# Results for the effective hole mass and band gap of crystals that contain aluminium

For 7 crystals that contain aluminium, the effective hole mass and band gap were computed at the LDA level with SIESTA. The values are given in the table. The calculations were carried out on structures relaxed with PBEsol. Values of the mean atomic mass were taken from the formula of each crystal rather than from the calculations.

| crystal | mean atomic mass (u) | hole mass (mₑ) | band gap (eV) |
|---|---|---|---|
| Al2InSb3 (I-4m2) | 89 | 0.11 | 0.70 |
| Sc2AlInN4 (P2/m) | 36 | 0.44 | 0.83 |
| Al2GaInP4 (R3m) | 45 | 0.34 | 1.13 |
| Al4GaAs2P3 (Cm) | 42 | 0.35 | 1.19 |
| YAlGa2N4 (Pm) | 39 | 1.72 | 1.34 |
| AlGa2InO6 (Cm) | 38 | 2.79 | 2.12 |
| Al5Ga2InN8 (Cm) | 31 | 0.58 | 2.90 |

In general, a larger effective hole mass went together with a larger band gap, although not in every case. The comparison of Sc2AlInN4 with Al2GaInP4 ran counter to this: an effective hole mass of 0.44 mₑ against 0.34 mₑ came with a band gap of 0.83 eV against 1.13 eV, so the band gap of Sc2AlInN4 was smaller. The effective hole mass ranged from 0.11 mₑ for Al2InSb3 to 2.79 mₑ for AlGa2InO6.